For 8 crystals that contain ruthenium, maximum atomic spin moment, density and mean nearest-neighbour distance were calculated with r2SCAN using the unnamed code. The results are given below. It cannot be concluded from these calculations that all of these crystals can be made. Some exist only on paper.

```
crystal	structure	max. spin moment of an atom (μB)	density (g/cm³)	mean nearest-neighbour distance (Å)
Sr2LiRuO6	I4/m	0.6	5.29	2.0372
NbRuO4	I-4m2	0.6	5.79	1.9974
HfTi2RuO8	Pm	1.1	6.32	1.9640
Sr3ZrTiRuO9	P3m1	1.1	5.64	2.1272
K2TaRuO6	Fm-3m	1.6	6.20	2.1233
Ba2ScRuO6	Fm-3m	1.7	6.36	2.1617
BaCaInRuO6	F-43m	1.8	6.10	2.1429
Fe2RuSn	F-43m	3.0	9.63	2.6475
```

Crystals with a larger maximum atomic spin moment mostly have a higher density as well. BaCaInRuO6 and HfTi2RuO8 deviate from this tendency. BaCaInRuO6 has the larger maximum atomic spin moment of the two (1.8 μB against 1.1 μB), yet its density is lower than that of HfTi2RuO8 (6.10 g/cm³ against 6.32 g/cm³). The highest density in the table belongs to Fe2RuSn (9.63 g/cm³), the lowest to Sr2LiRuO6 (5.29 g/cm³).